**Fermi velocity and density of states near the Fermi level for crystals of space group Pmm2**

For 8 crystals of space group Pmm2 we calculated the Fermi velocity and density of states near the Fermi level with PBE+D3(BJ) in VASP. The values are set out in the following table. Mean atomic masses are taken from the formulae rather than from the calculations.

| crystal | mean atomic mass (u) | mean Fermi velocity (×10⁵ m/s) | DOS within 0.2 eV of the Fermi level (states/eV per atom) |
|---|---|---|---|
| ZrMoPI | 86.3 | 2.933 | 0.6 |
| Cu2TeSe | 83.4 | 5.272 | 0.4 |
| InAgSeO | 79.4 | 4.083 | 0.2 |
| ZrMoPBr | 74.5 | 2.290 | 0.5 |
| GaAgSeO | 68.1 | 5.551 | 0.3 |
| ZrMoPCl | 63.4 | 2.632 | 0.5 |
| AlBSbN | 43.4 | 7.276 | 0.2 |
| AlBPN | 20.7 | 8.448 | 0.2 |

A higher Fermi velocity tends to go with a lower density of states near the Fermi level, although not in every case. Compare GaAgSeO with InAgSeO: Fermi velocity 5.551 ×10⁵ m/s against 4.083 ×10⁵ m/s, density of states near the Fermi level 0.3 states/eV per atom against 0.2 states/eV per atom. Here the higher Fermi velocity comes with a higher density of states near the Fermi level, contrary to the tendency. Splitting the table, the 3 crystals that contain molybdenum give a mean density of states near the Fermi level of 0.5 states/eV per atom and the others 0.3 states/eV per atom.